For 8 crystals that contain osmium, transverse speed of sound, Poisson's ratio, density and bulk modulus were calculated with r2SCAN in VASP. The table sums up what came out.

```
crystal,transverse speed of sound (km/s),Poisson's ratio,density (g/cm³),bulk modulus (GPa)
OsP2 (Pnnm),4.27,0.195,9.44,225.43
Ba2AlOsO6 (Fm-3m),3.60,0.263,7.86,180.93
Os7Re (P-6m2),3.52,0.237,22.32,432.98
Al3GaOs2 (C2),3.42,0.252,10.60,208.70
OsRe (Pmma),3.37,0.253,21.80,419.79
OsSe2 (Pnnm),3.14,0.232,10.37,156.48
OsRe7 (P-6m2),3.04,0.290,21.22,402.24
Ba2AlOsSe6 (Fm-3m),1.93,0.341,6.37,66.99
```

The highest density in the table belongs to Os7Re, at 22.32 g/cm³, and the lowest to Ba2AlOsSe6, at 6.37 g/cm³. In most cases a higher bulk modulus goes along with a higher density. OsP2 goes against this: its bulk modulus is higher than that of Al3GaOs2 (225.43 GPa against 208.70 GPa), yet its density is lower (9.44 g/cm³ against 10.60 g/cm³). Crystals that contain rhenium (3 of them) average 21.78 g/cm³ in density, compared with 8.93 g/cm³ for the remainder.